## Table of mean nearest-neighbour distance and work function for films with (110) faces

Below are the mean nearest-neighbour distance and work function of 16 films with (110) faces. None of these numbers are measured. They come from PBE calculations done in VASP 6.6.1.

| crystal | crystal structure | film | mean nearest-neighbour distance (Å) | work function (eV) |
|---|---|---|---|---|
| TiTaSi4(110) | F222 | 4.2 Å | 2.514 | 4.1 |
| LiGaAg2(110) | Heusler | 6.8 Å | 2.727 | 4.1 |
| Co3Ir(110) | Cmc2_1 | 8.7 Å | 2.467 | 4.8 |
| Na3Y3Zn2InAg3(110) | – | 8 Å, Zn at the surface | 3.061 | 3.2 |
| InP(110) | rock salt | 9.8 Å | 2.688 | 4.6 |
| ZrPtSi2(110) | Pmn2_1 | 10.0 Å | 2.512 | 4.6 |
| YMg(110) | CsCl type | 13.4 Å | 3.252 | 3.6 |
| TiAl(110) | P4/mmm | 6.0 Å | 2.793 | 4.0 |
| MnO(110) | – | 9 Å, Mn at the surface | 2.131 | 3.4 |
| Al2Cu(110) | antifluorite | 10.2 Å | 2.502 | 4.5 |
| In3Sn2(110) | C2/m | 13.8 Å | 3.079 | 3.9 |
| W2MoSi6(110) | Fmmm | 7.9 Å | 2.475 | 4.8 |
| Zn2CuAg(110) | P4/mmm | 6.4 Å | 2.603 | 4.4 |
| ZrNbCN(110) | P4/mmm | 6.9 Å | 2.203 | 2.9 |
| Ga2In3P5(110) | – | 10 Å, Ga at the surface | 2.602 | 5.0 |
| Al2CoNi(110) | Pmm2 | 4.3 Å | 2.453 | 4.6 |

For these crystals, knowing the mean nearest-neighbour distance does not help much in guessing the work function.